Minimum direct gaps of crystals that contain fluorine: calculated values

For 13 crystals that contain fluorine I computed the minimum direct gaps with G0W0@PBE in VASP. The table gives the results. The geometries used here had been relaxed with PBEsol in advance. I list the mean atomic mass for reference. It comes from the formula, not from the calculations.

| crystal | minimum direct gap (eV) | mean atomic mass (u) |
|---|---|---|
| Na2MgF4 (I4/mmm) | 10.32 | 21 |
| LiAsF6 (R-3) | 9.97 | 24 |
| Na3Cl2F (I4/mmm) | 8.18 | 26 |
| TiNF (half-Heusler) | 3.36 | 27 |
| RbO3F (R3m) | 5.43 | 30 |
| Li2HfF6 (P-31m) | 11.85 | 34 |
| Ba2Na2H3F3 (P-4m2) | 5.74 | 38 |
| Cs2TiF6 (P-3m1) | 8.82 | 48 |
| Na2YSe2F (Cmmm) | 2.84 | 52 |
| CsRbHfF6 (P3m1) | 10.73 | 57 |
| CsHfTlF6 (P3m1) | 8.88 | 70 |
| CsF (CsCl type) | 9.01 | 76 |
| PbF2 (fluorite) | 6.56 | 82 |

At the top of the range in minimum direct gap is Li2HfF6 with 11.85 eV, at the bottom Na2YSe2F with 2.84 eV. The minimum direct gap and the mean atomic mass do not appear to be related in any clear way here. For the 3 crystals that contain hafnium, the minimum direct gap averages 10.49 eV, while the others average 7.02 eV. Whether every crystal here can be made is not something these calculations show. Some of them exist only on paper.